Lattice parameter a and density for a set of crystals of space group P-6 that contain nitrogen

Using PW91 in VASP 6.6.1, we obtained the lattice parameter a and density of 6 crystals of space group P-6 that contain nitrogen. The table shows them. The mean atomic mass comes from the chemical formula, not from the calculations.

```
crystal  mean atomic mass (u)   a (Å)  density (g/cm³)
TaNbCN                   75.0  5.3049           10.315
Ta2VN3                   75.8  5.1427           11.567
Ta2NbN3                  82.8  5.2550           11.761
Ta2RuN3                  84.2  5.1824           12.141
HfTa2N3                  97.1  5.2972           13.439
Ta2WN3                   98.0  5.2058           14.258
```

Ranking the crystals by mean atomic mass gives the same ranking as by density. There is no exception. The density ranges from 10.315 g/cm³ for TaNbCN to 14.258 g/cm³ for Ta2WN3.